We calculated densities of states near the Fermi level for 13 crystals that contain tellurium. The method was LDA. The program was GPAW. The results are listed below. The crystal structures were relaxed with rev-vdW-DF2 before these calculations. The mean atomic mass is derived from the formula, not from the calculations.

| crystal | structure | mean atomic mass (u) | DOS within 0.2 eV of the Fermi level (states/eV per atom) |
|---|---|---|---|
| MoSnTe4 | P3m1 | 120.8 | 0.64 |
| MoSn2Te6 | C2/m | 122.1 | 0.63 |
| SnTeSe | P6_3mc | 108.4 | 0.62 |
| NbMoTe2Se2 | P-6m2 | 100.3 | 0.59 |
| NbMoTe4 | P-6m2 | 116.5 | 0.57 |
| PdWTe4 | P-3m1 | 133.4 | 0.56 |
| Pt2TeSe3 | P3m1 | 125.8 | 0.56 |
| Hf2WTe3S3 | Cm | 113.3 | 0.55 |
| ZnSiTe3 | R3m | 95.3 | 0.50 |
| HfSnTe4 | P2/m | 134.6 | 0.47 |
| ReMoTe2S2 | P-6m2 | 100.2 | 0.34 |
| HfMoTe4 | P-6m2 | 130.8 | 0.31 |
| BeGeTeSe | P-6m2 | 72.1 | 0.20 |

No clear trend links mean atomic mass and density of states near the Fermi level in these data. NbMoTe2Se2 and ReMoTe2S2 share almost the same mean atomic mass: 100.3 u against 100.2 u. Their density of states near the Fermi level differs clearly: 0.59 states/eV per atom against 0.34 states/eV per atom.